## Table of band gaps for crystals of space group Pmm2

VASP was used with mBJ to calculate the band gaps of 16 crystals of space group Pmm2. The table gives the results. Before these calculations, the structures had been relaxed with PBE. Unlike the other columns, the mean atomic mass is fixed by the formula. It was not calculated.

| crystal | mean atomic mass (u) | band gap (eV) |
|---|---|---|
| CdHgTeSe | 129.9 | 0.636 |
| ZnHgTeSe | 118.1 | 0.726 |
| Zr3HfSe8 | 90.3 | 0.974 |
| AlGaBiP | 84.2 | 0.209 |
| AlGaSbAs | 73.3 | 0.795 |
| SiGe7 | 67.1 | 0.473 |
| Zr3HfS8 | 59.1 | 1.477 |
| SrZrTiPbO6 | 53.0 | 3.136 |
| SiGe | 50.4 | 1.214 |
| SrTi2PbO6 | 48.7 | 3.197 |
| Zr3HfO8 | 48.3 | 5.138 |
| ZrTiSn2O6 | 47.3 | 2.182 |
| CaZr2SnO6 | 43.7 | 3.940 |
| Zr2HfSiO8 | 43.1 | 3.045 |
| Ca2TiSnO6 | 34.3 | 3.818 |
| Sc2AlGaN4 | 30.3 | 2.328 |

Crystals with a higher mean atomic mass mostly have a smaller band gap. Check Zr3HfO8 and Sc2AlGaN4 for yourself. Zr3HfO8 has the higher mean atomic mass (48.3 u, against 30.3 u for Sc2AlGaN4), yet its band gap (5.138 eV) is larger than that of Sc2AlGaN4 (2.328 eV). Going down a group changes one element in Zr3HfO8 5.138 eV, Zr3HfS8 1.477 eV, Zr3HfSe8 0.974 eV. The band gap decreases at each step.